Using the unnamed code at the PBE level, I obtained the volume per atom and elastic constant C11 of 8 crystals that contain silicon, as listed below.

\begin{tabular}{lrr}
\hline
crystal & volume per atom (Å³) & C11 (GPa) \\
\hline
ZnSiAs2 (I-42d) & 22.2 & 107 \\
Hf2Si2PCl (P4mm) & 17.2 & 214 \\
SiGe (R-3m) & 22.0 & 155 \\
Li2CdSiS4 (I-4) & 21.3 & 57 \\
MgSiN2 (P3m1) & 11.1 & 284 \\
LiRh2Si2 (P4/mbm) & 13.6 & 238 \\
CoPtSi4 (R-3m) & 14.5 & 233 \\
K2CdSiSe4 (I-4) & 31.2 & 48 \\
\hline
\end{tabular}

In this table K2CdSiSe4 has the largest volume per atom, 31.2 Å³, and MgSiN2 the smallest, 11.1 Å³. In most cases, the crystal with the larger volume per atom has the lower elastic constant C11. I note an exception in ZnSiAs2 and Li2CdSiS4: ZnSiAs2 has the larger volume per atom (22.2 Å³, against 21.3 Å³ for Li2CdSiS4), while its elastic constant C11 of 107 GPa is higher than the 57 GPa of Li2CdSiS4.